# A survey of crystals of space group P4/nmm by calculated c-axis phonon-limited resistivity at 300 K, electron–phonon coupling constant and volume per atom

The table below collects the calculated c-axis phonon-limited resistivity at 300 K, electron–phonon coupling constant and volume per atom of 11 crystals of space group P4/nmm, obtained with PBEsol in the unnamed code.

```
crystal,c-axis phonon-limited resistivity at 300 K (μΩ cm),electron–phonon coupling λ,volume per atom (Å³)
ZrS,105.90,1.4,17.3
ScTiN2,98.03,0.6,10.2
TiMo2N,50.79,0.7,12.5
TiV2N,48.90,0.5,11.4
TaSiAs,33.55,0.2,15.8
Zr2CN,26.97,0.4,12.3
TiNbC2,26.04,0.5,10.5
NbWC,22.36,0.9,12.9
YNiBC,16.36,0.2,11.8
NiRu,12.21,0.4,12.0
InCu2,5.20,0.4,15.2
```

Judging from this table, the volume per atom says little about the electron–phonon coupling constant. The 4 crystals that contain titanium have a mean volume per atom of 11.2 Å³, the others one of 13.9 Å³. With 17.3 Å³, ZrS has the largest volume per atom in the table, and ScTiN2 has the smallest, at 10.2 Å³.